Values of density and lattice parameter c are given for 11 crystals with the wurtzite structure. All were calculated with revTPSS in VASP 6.6.1.

```
crystal  density (g/cm³)   c (Å)
GaN                  6.0  5.2010
BeSe                 4.2  6.0045
NbN                  6.7  6.1019
PaN                 11.2  6.5575
CdS                  4.7  6.7805
InP                  4.7  6.8516
CdSe                 5.5  7.0826
GaSb                 5.5  7.1094
AlSb                 4.2  7.1710
CdTe                 5.7  7.5775
InSb                 5.6  7.5892
```

No clear relation between lattice parameter c and density is seen in this table. The values CdS 6.7805 Å, CdSe 7.0826 Å, CdTe 7.5775 Å show a rise in lattice parameter c with each step down the group.